## Computed density and volume per atom for crystals that contain sulfur

For 16 crystals that contain sulfur, the table reports the density and volume per atom as calculated with PBE in VASP. The mean atomic mass listed here derives from the formula and needs no calculation.

```json
[
  {"crystal": "GaSi3S2 (P6/mmm)", "density (g/cm³)": 2.5, "mean atomic mass (u)": 36, "volume per atom (Å³)": 23.7},
  {"crystal": "BeS2 (I-42d)", "density (g/cm³)": 2.6, "mean atomic mass (u)": 24, "volume per atom (Å³)": 15.8},
  {"crystal": "GaS5 (Cmmm)", "density (g/cm³)": 2.8, "mean atomic mass (u)": 38, "volume per atom (Å³)": 23.1},
  {"crystal": "ZnBe2SO3 (P1)", "density (g/cm³)": 2.8, "mean atomic mass (u)": 23, "volume per atom (Å³)": 13.9},
  {"crystal": "ScInS3 (R32)", "density (g/cm³)": 3.4, "mean atomic mass (u)": 51, "volume per atom (Å³)": 25.1},
  {"crystal": "HfS4 (P6/mmm)", "density (g/cm³)": 4.0, "mean atomic mass (u)": 61, "volume per atom (Å³)": 25.4},
  {"crystal": "ZnS (Cmmm)", "density (g/cm³)": 4.2, "mean atomic mass (u)": 49, "volume per atom (Å³)": 19.4},
  {"crystal": "NdAl2S (P4/mmm)", "density (g/cm³)": 4.2, "mean atomic mass (u)": 58, "volume per atom (Å³)": 22.8},
  {"crystal": "Y2S (I4_1/amd)", "density (g/cm³)": 4.4, "mean atomic mass (u)": 70, "volume per atom (Å³)": 26.7},
  {"crystal": "Cd3SeS2 (P-4m2)", "density (g/cm³)": 4.5, "mean atomic mass (u)": 80, "volume per atom (Å³)": 29.6},
  {"crystal": "Sn2TeS3 (P-3m1)", "density (g/cm³)": 5.3, "mean atomic mass (u)": 77, "volume per atom (Å³)": 24.2},
  {"crystal": "InReS4 (P-6m2)", "density (g/cm³)": 5.3, "mean atomic mass (u)": 72, "volume per atom (Å³)": 22.3},
  {"crystal": "La2S (antifluorite)", "density (g/cm³)": 6.0, "mean atomic mass (u)": 103, "volume per atom (Å³)": 28.4},
  {"crystal": "Hf2MnS3 (P6/mmm)", "density (g/cm³)": 6.8, "mean atomic mass (u)": 85, "volume per atom (Å³)": 20.8},
  {"crystal": "CdHg2S3 (R-3m)", "density (g/cm³)": 7.1, "mean atomic mass (u)": 102, "volume per atom (Å³)": 23.7},
  {"crystal": "PbS (Cmc2_1)", "density (g/cm³)": 7.3, "mean atomic mass (u)": 120, "volume per atom (Å³)": 27.2}
]
```

A higher mean atomic mass generally goes along with a higher density in this table, although the trend is not strict. Against the trend, the density of GaSi3S2 is lower than that of ZnBe2SO3, 2.5 g/cm³ against 2.8 g/cm³, although its mean atomic mass is higher, 36 u against 23 u. The atoms of GaSi3S2 weigh more on average than those of ZnBe2SO3, but they also occupy more space (23.7 Å³ against 13.9 Å³ per atom). This makes GaSi3S2 the less dense crystal. Of all entries, PbS has the highest density (7.3 g/cm³) and GaSi3S2 the lowest density (2.5 g/cm³). PBE tends to give slightly larger volumes than measurement, and correspondingly slightly lower densities.